### Table: net spin moments per atom for crystals of two elements

The table below lists the net spin moments per atom of 11 crystals of two elements, which I calculated with PW91 in SIESTA 5.4.2. For the structures I relied on a prior relaxation with PBEsol, a separate method from the one behind these numbers. The mean atomic mass is taken from the formula, so it is not a calculated result like the rest of the table.

```
crystal            net moment per atom (μB)  mean atomic mass (u)
Ni3Pt (Cmmm)                            0.5                    93
FeB (Pnma)                              0.6                    33
Co3Ag (Pmmm)                            1.3                    71
Co5Re3 (Pmm2)                           0.6                   107
FeNi3 (I4/mmm)                          1.2                    58
MnFe3 (P2/m)                            1.8                    56
CrO2 (Pbcn)                             0.7                    28
MnO2 (Pnma)                             1.0                    29
FeMo2 (CdI2 type)                       0.8                    83
LaNi5 (P6/mmm)                          0.2                    72
Co3O4 (Fd-3m)                           0.0                    34
```

At one end of the range in net spin moment per atom stands MnFe3 with 1.8 μB, at the other Co3O4 with 0.0 μB. Knowing the mean atomic mass of a crystal in this table tells us little about its net spin moment per atom.

For Co3Ag and LaNi5 the mean atomic mass is nearly the same, 71 u and 72 u, whereas the net spin moment per atom is clearly different, 1.3 μB and 0.2 μB. If I average the net spin moment per atom over the 4 crystals that contain iron, I get 1.1 μB. For the rest the mean is 0.6 μB.